The table below lists 7 point defects in crystals that contain iodine with their change in volume per atom, distance to the site's neighbours and maximum atomic spin moment. All values were calculated with PBE in GPAW.

| crystal | crystal structure | defect | change in volume (%) | mean distance to neighbours (Å) | max. spin moment of an atom (μB) |
|---|---|---|---|---|---|
| Li4PbSe2I2 | P4/mmm | 25% S | -7.887 | 2.61 | 0.1 |
| Ba2I2O | Ibam | 25% Se | -3.158 | 3.82 | 0.3 |
| RbNaHI | P4mm | 25% Te | -0.786 | 3.20 | 0.3 |
| RbI | CsCl type | Te-doped, cell of 32 atoms | -0.016 | 3.88 | 0.3 |
| CsTlICl | P4mm | 12.5% Se | 0.394 | 2.68 | 0.2 |
| CsI3 | Pnma | 8.33% Te | 0.605 | 2.93 | 0.2 |
| BaI2 | Pnma | 12.5% Se | 1.143 | 3.22 | 0.3 |

Among these crystals, Te-doped RbI has the largest distance to the site's neighbours (3.88 Å) and Li4PbSe2I2 with 25% S the smallest (2.61 Å). If you compare pairs of crystals, the one with the larger maximum atomic spin moment mostly also has the larger distance to the site's neighbours.